### Crystals of space group R-3m: elastic constant C44, elastic constant C33 and c-axis thermal expansion coefficient at 300 K

The values in the table come from PET-OMAD-S calculations in UPET and give the elastic constant C44, elastic constant C33 and c-axis thermal expansion coefficient at 300 K of 8 crystals of space group R-3m.

```
crystal    C44 (GPa)  C33 (GPa)  c-axis thermal expansion coefficient at 300 K (×10⁻⁶/K)
CsBiSe2         20.9         55                                                    99.43
NaInS2          26.8         69                                                    25.73
NaSbN2          40.5        156                                                    13.94
CaHgO2          14.4        257                                                     3.06
NiCu            59.6        334                                                    13.90
GaInO2          58.0        356                                                     9.33
ScGaIn2N4       90.3        357                                                    16.09
HfTaC2         211.1        446                                                     3.53
```

The elastic constant C33 is highest for HfTaC2, at 446 GPa, and lowest for CsBiSe2, at 55 GPa. In most cases, a crystal with a higher elastic constant C33 also has a higher elastic constant C44. Compared with NaInS2, CaHgO2 has a higher elastic constant C33, 257 GPa against 69 GPa, but an elastic constant C44 that is lower, 14.4 GPa against 26.8 GPa.